## Comparing minimum direct gaps across crystals that contain aluminium

Here we look at 11 crystals that contain aluminium. Their minimum direct gaps were calculated with LDA, using Quantum ESPRESSO 7.5, and are given in the table. The geometries were relaxed first, using PBEsol, and then kept fixed for these calculations. The mean atomic mass column is simply worked out from each formula.

| crystal | mean atomic mass (u) | minimum direct gap (eV) |
|---|---|---|
| Al4BiSbP2 (Pmm2) | 63 | 0.22 |
| AlAs (Pa-3) | 51 | 0.27 |
| Al4SbAs2P (R3m) | 51 | 0.66 |
| AlGa2In2P5 (R3m) | 55 | 0.75 |
| AlGa4As4P (I-4m2) | 64 | 0.76 |
| GaAl3As4 (Amm2) | 56 | 0.97 |
| ScAl2In3N6 (P31m) | 44 | 1.30 |
| AlN (Pa-3) | 20 | 2.25 |
| AlInO3 (R3c) | 38 | 2.38 |
| TaAlO4 (P2_1) | 45 | 3.03 |
| LaScAl2O6 (Imm2) | 33 | 3.67 |

Crystals with a larger minimum direct gap mostly have a lower mean atomic mass. One case that goes against this is AlGa4As4P compared with AlAs. With a minimum direct gap of 0.76 eV against 0.27 eV, AlGa4As4P has the larger minimum direct gap, but its mean atomic mass of 64 u is higher than the 51 u of AlAs. For the 3 crystals in the table that contain oxygen, the mean minimum direct gap comes to 3.03 eV. For all the others it is 0.90 eV.